Listed below are the calculated gap between filled and empty levels and distance to the site's neighbours of 11 antimony-doped crystals that contain arsenic. All values come from r2SCAN calculations carried out in VASP 6.6.1.

```
crystal      crystal structure                      defect  gap between filled and empty levels (eV)  mean distance to neighbours (Å)
CdSnAs2                  I-42d  Sb-doped, cell of 32 atoms                                     0.000                             2.69
CaZn2As2                 P-3m1  Sb-doped, cell of 30 atoms                                     0.000                             2.85
In2CuAsSe2               I-4m2  Sb-doped, cell of 30 atoms                                     0.000                             2.66
Al4As2PN                    Cm  Sb-doped, cell of 32 atoms                                     0.022                             2.56
Al5GaAs3P2N                 Cm  Sb-doped, cell of 36 atoms                                     0.158                             2.55
Ga3InAs4                  P3m1  Sb-doped, cell of 48 atoms                                     0.274                             2.62
In2AsP                  Pmn2_1  Sb-doped, cell of 32 atoms                                     0.454                             2.77
In3AsP2                   Pmm2  Sb-doped, cell of 24 atoms                                     0.468                             2.76
CdAs2                   I4_122  Sb-doped, cell of 24 atoms                                     0.563                             2.74
Ga2AsP                   P-4m2  Sb-doped, cell of 32 atoms                                     1.283                             2.57
AlAs                  wurtzite  Sb-doped, cell of 48 atoms                                     2.023                             2.61
```

Of all crystals listed, Sb-doped CaZn2As2 has the largest distance to the site's neighbours (2.85 Å), while Sb-doped Al5GaAs3P2N has the smallest (2.55 Å). In this set of crystals, the gap between filled and empty levels does not follow the distance to the site's neighbours in any recognizable way.